Crystals that contain antimony: formation energy, volume per atom and Poisson's ratio

Below are 8 crystals that contain antimony with their formation energy, volume per atom and Poisson's ratio. All values come from PET-MAD-S 1.6+D3(BJ) calculations run in UPET 0.3.1.

| crystal | structure | formation energy (eV/atom) | volume per atom (Å³) | Poisson's ratio |
|---|---|---|---|---|
| SrCaSbI | P4/mmm | −1.54 | 35.1 | 0.22 |
| Ga2In3Sb5 | Cm | −0.20 | 31.9 | 0.28 |
| SbAsSeSI2 | P2_1 | −0.42 | 30.1 | 0.26 |
| Ga6In6Sb9As2P | P1 | −0.24 | 29.5 | 0.27 |
| BiSbTeS2 | P2/m | −0.28 | 27.7 | 0.29 |
| Ga2In2SbAs2P | C2 | −0.34 | 25.8 | 0.27 |
| Al3Ga3Sb3As2P | P31m | −0.35 | 25.0 | 0.27 |
| Al10SbAsP8 | Pm | −0.63 | 21.2 | 0.26 |

Across the table the Poisson's ratio ranges from 0.22 for SrCaSbI to 0.29 for BiSbTeS2. The formation energy and the Poisson's ratio tend to rise together: where the formation energy is higher, the Poisson's ratio is usually higher. An exception appears with Ga2In3Sb5, whose formation energy of −0.20 eV/atom exceeds that of BiSbTeS2 (−0.28 eV/atom). Its Poisson's ratio, 0.28, is nevertheless lower than that of BiSbTeS2, 0.29.